### Results for films that contain antimony: electron affinity, surface energy and band gap

Listed below are 18 films that contain antimony together with their electron affinity, surface energy and band gap. Each value is the result of an LDA calculation performed in Quantum ESPRESSO 7.5.

```
crystal,crystal structure,film,electron affinity (eV),surface energy (J/m²),band gap (eV)
Li3Zn2SbO6(010),C2/m,4.5 Å,3.52,1.25,2.31
B3SbAsP(11-20),P3m1,3.4 Å,4.38,1.18,1.21
B2SbAs(11-20),R3m,3.5 Å,4.36,1.17,0.98
Al5SbAs3P(11-20),R3m,8.1 Å,4.50,0.81,0.88
Al2SbAs(11-20),R3m,10.4 Å,4.71,0.73,0.46
AlGaSbAs(11-20),R3m,8.3 Å,4.34,0.70,0.75
Al4InSbAs4(010),Imm2,4.1 Å,3.96,0.67,1.38
LiZnSb(11-20),P6_3mc,4.3 Å,3.54,0.66,0.93
Ga3SbP2(11-20),P3m1,4.0 Å,3.95,0.61,1.51
Ga3SbAsP(11-20),P3m1,4.0 Å,3.95,0.59,1.41
Ga2InSbAs2(11-20),P3m1,4.2 Å,3.95,0.55,1.27
GaInSb2(11-20),R3m,8.9 Å,4.17,0.53,0.60
In2SbAs(11-20),R3m,4.4 Å,3.88,0.47,1.22
GaInSbAs(11-20),P3m1,6.4 Å,4.81,0.46,0.29
CdSb(010),Pbca,12.2 Å,4.24,0.46,0.34
InSb(11-20),wurtzite,9.1 Å,3.99,0.46,0.98
In2SbP(11-20),P3m1,4.3 Å,3.92,0.45,1.49
Sb4Te3S3(010),C2/m,8.2 Å,4.32,0.40,0.75
```

A larger electron affinity mostly goes together with a smaller band gap in this table. The tendency does not hold for Al4InSbAs4(010) and LiZnSb(11-20): with 3.96 eV the electron affinity of Al4InSbAs4(010) is larger than the 3.54 eV of LiZnSb(11-20), while the band gap of Al4InSbAs4(010), 1.38 eV, is larger than that of LiZnSb(11-20), 0.93 eV. For Li3Zn2SbO6(010) and LiZnSb(11-20), the electron affinity values of 3.52 eV and 3.54 eV are nearly equal, whereas the band gap values of 2.31 eV and 0.93 eV are not. Of the crystals in the table, Li3Zn2SbO6(010) has the largest band gap at 2.31 eV, and GaInSbAs(11-20) the smallest at 0.29 eV.